For 9 crystals that contain lanthanum, the elastic constant C11, density and elastic constant C33 were calculated with CHGNet 0.3.0. The program used was the chgnet package. The table below shows the results. The mean atomic mass follows from the chemical formula alone, so it is not a calculated result.

```
crystal    structure  C11 (GPa)  mean atomic mass (u)  density (g/cm³)  C33 (GPa)
La2NiHgO6        R-3        114                  63.3              8.0     148.72
La2CoO4       I4/mmm        167                  57.2              6.5     154.33
La2FeBiO6        R-3        172                  63.9              7.2     131.94
La2CdNiO6        R-3        200                  54.5              7.0     185.00
LaPrV2O6      P4/mmm        202                  47.8              6.4     214.14
La2TiFeO6     P4/mmm        240                  47.8              6.4     268.49
La2ScFeO6     P4/mmm        256                  47.5              6.1     287.90
LaZr2CuO6     P4/mmm        269                  48.1              5.6     288.09
LaHf2CuO6     P4/mmm        284                  65.5              8.0     302.44
```

- The elastic constant C11 and the elastic constant C33 tend to rise together: a higher elastic constant C11 usually goes with a higher elastic constant C33.
- Compare La2FeBiO6 and La2NiHgO6. La2FeBiO6 has the higher elastic constant C11, 172 GPa against 114 GPa. Its elastic constant C33, however, is lower: 131.94 GPa against 148.72 GPa.
- The elastic constant C33 is highest for LaHf2CuO6, at 302.44 GPa, and lowest for La2FeBiO6, at 131.94 GPa.